# Table of electronic permittivity and band gap for crystals that contain oxygen

Each row is one of 11 crystals that contain oxygen. The columns hold the electronic permittivity and band gap. We calculated them in the unnamed code with r2SCAN+D4.

\begin{tabular}{lrr}
\hline
crystal & electronic relative permittivity & band gap (eV) \\
\hline
LaInO3 (R-3c) & 4.49 & 3.7 \\
Al4CN2O (I-42m) & 4.61 & 2.5 \\
Ga4CN2O (I-42m) & 5.74 & 2.0 \\
SrMg2O3 (Immm) & 3.27 & 4.1 \\
SrBiIO2 (Cmcm) & 4.51 & 3.3 \\
Li2O (antifluorite) & 2.73 & 5.8 \\
Rb2IBrO6 (R3m) & 3.03 & 3.7 \\
La2AlInO6 (R-3) & 4.42 & 5.0 \\
RbBrO3 (R3m) & 2.78 & 4.3 \\
SrBi2O6 (P-31m) & 4.06 & 1.8 \\
La4TeSO4 (Cmmm) & 5.67 & 2.8 \\
\hline
\end{tabular}

Crystals with a larger band gap tend to have a lower electronic permittivity. SrBiIO2 and SrBi2O6 break the pattern. SrBiIO2 has the larger band gap, at 3.3 eV against 1.8 eV. Its electronic permittivity, 4.51, is higher than the 4.06 of SrBi2O6. Of all crystals here, Ga4CN2O has the highest electronic permittivity: 5.74. Li2O has the lowest electronic permittivity: 2.73.